For 12 crystals of three elements, the maximum zone-centre phonon frequency without LO shift, minimum optical phonon frequency and volume per atom were calculated with PBE, using SIESTA, and the results are collected in the following table.

| crystal | structure | max. phonon at Γ, no LO shift (cm⁻¹) | min. optical phonon at Γ (cm⁻¹) | volume per atom (Å³) |
|---|---|---|---|---|
| MgCdSe2 | R3m | 274.9 | 46.66 | 28.7 |
| HfWSe8 | P422 | 213.1 | 91.60 | 24.0 |
| In4CuAg | I422 | 181.0 | 60.75 | 22.0 |
| PbClF | P4/nmm | 291.2 | 46.82 | 20.8 |
| Ti4SeS7 | R3m | 375.3 | 48.50 | 20.1 |
| In3CoCu | P3m1 | 205.7 | 98.23 | 19.0 |
| Al2PN | P3m1 | 622.2 | 144.06 | 15.4 |
| TiTaRu2 | P4/mmm | 267.7 | 119.63 | 15.3 |
| Ti3TaSi4 | Pmmm | 386.5 | 59.10 | 15.1 |
| Co2CuMo | P4/mmm | 263.4 | 156.57 | 12.0 |
| MgSiN2 | P3m1 | 1023.6 | 199.11 | 11.2 |
| LiNbO3 | R3c | 855.0 | 136.28 | 11.0 |

- The largest volume per atom in the table is found for MgCdSe2, at 28.7 Å³, and the smallest volume per atom for LiNbO3, at 11.0 Å³.
- As a rule, though not without exceptions, the volume per atom is smaller for those crystals whose minimum optical phonon frequency is higher.
- An exception to this is found in HfWSe8 and Ti4SeS7. The minimum optical phonon frequency of HfWSe8 is higher (91.60 cm⁻¹ against 48.50 cm⁻¹), yet its volume per atom is larger, at 24.0 Å³ compared with 20.1 Å³.
- A further exception is given by In3CoCu and Ti3TaSi4: In3CoCu has the higher minimum optical phonon frequency (98.23 cm⁻¹ against 59.10 cm⁻¹), yet its volume per atom of 19.0 Å³ is larger than the 15.1 Å³ found for Ti3TaSi4.
- If MgCdSe2 is compared with PbClF, the values of minimum optical phonon frequency, 46.66 cm⁻¹ and 46.82 cm⁻¹, are seen to be close, while those of volume per atom, 28.7 Å³ and 20.8 Å³, are not.
- A mean volume per atom of 24.3 Å³ is obtained for the 3 crystals that contain selenium, and one of 15.8 Å³ for the rest.